We start from 14 crystals of three elements. For each of them the table gives the elastic constant C13 and volume per atom, calculated at the r2SCAN level with the unnamed plane-wave code.

```
crystal           C13 (GPa)  volume per atom (Å³)
MgTiO3 (R-3)          91.33                  10.2
Ag3Br2Cl (P-3m1)      42.11                  23.2
Sc2AlN3 (R3)         130.50                  12.4
TiTaRu2 (P4/mmm)     198.83                  15.0
Pd2SiGe (P4/mmm)     102.22                  15.2
Pb4TeSe3 (R3m)        23.67                  31.4
KMgBi (P4/nmm)        12.27                  33.7
Ta2SiC (P4/mmm)       86.58                  14.0
Al3CoRh (P3m1)        91.99                  14.3
Ti3AlN4 (R-3m)       154.62                   9.2
Ge2SeS (P4/mmm)        7.90                  21.0
Tl2ICl (P4/mmm)        5.96                  39.4
WMo3N4 (P-6m2)       209.62                  10.0
Sc2InN3 (I4/mmm)     127.20                  11.8
```

No crystal in the table exceeds WMo3N4 in elastic constant C13 (209.62 GPa), and none falls below Tl2ICl (5.96 GPa). Crystals with a larger volume per atom mostly have a lower elastic constant C13, although this is a tendency rather than a strict rule. The tendency does not hold for TiTaRu2 and MgTiO3. The volume per atom of TiTaRu2 is larger, 15.0 Å³ against 10.2 Å³, but its elastic constant C13, 198.83 GPa, is higher than that of MgTiO3, 91.33 GPa. Among the crystals that contain nitrogen, 4 in number, the elastic constant C13 averages 155.49 GPa. The other crystals average 66.29 GPa. Although TiTaRu2 and Pd2SiGe agree closely in volume per atom (15.0 Å³ and 15.2 Å³), the elastic constant C13 of TiTaRu2 is 198.83 GPa and that of Pd2SiGe is 102.22 GPa.